Crystals of three elements and their calculated c-axis product of resistivity and mean free path, elastic constant C11, elastic constant C12 and Young's modulus

For 9 crystals of three elements, we calculated the c-axis product of resistivity and mean free path, elastic constant C11, elastic constant C12 and Young's modulus with PBEsol, using GPAW, and collect the results in the following table.

| crystal | c-axis product of resistivity and mean free path (×10⁻¹⁶ Ω m²) | C11 (GPa) | C12 (GPa) | Young's modulus (GPa) |
|---|---|---|---|---|
| SrPdGe3 (I4mm) | 20.40 | 122 | 58.77 | 90.3 |
| AlNiRh (P3m1) | 18.57 | 332 | 123.49 | 231.7 |
| HfTiB2 (P4/mmm) | 6.58 | 292 | 190.41 | 226.7 |
| Ti2CuRu (P4/mmm) | 7.94 | 281 | 148.20 | 178.8 |
| NbCo2Rh (P4/mmm) | 8.83 | 417 | 208.04 | 378.6 |
| PtWMo2 (P4/mmm) | 5.28 | 401 | 247.08 | 341.6 |
| TaNbC (P3m1) | 24.27 | 465 | 158.48 | 322.8 |
| VRuGe (P-6m2) | 5.88 | 392 | 265.21 | 191.6 |
| Ta2PtW (P4/mmm) | 9.09 | 380 | 165.91 | 232.9 |

At the two ends of the range in c-axis product of resistivity and mean free path are TaNbC, with 24.27 ×10⁻¹⁶ Ω m², and PtWMo2, with 5.28 ×10⁻¹⁶ Ω m². In most cases, a higher elastic constant C12 goes together with a smaller c-axis product of resistivity and mean free path. TaNbC is an exception to this trend: its elastic constant C12 is higher than that of AlNiRh (158.48 GPa against 123.49 GPa), yet its c-axis product of resistivity and mean free path is larger (24.27 ×10⁻¹⁶ Ω m² against 18.57 ×10⁻¹⁶ Ω m²).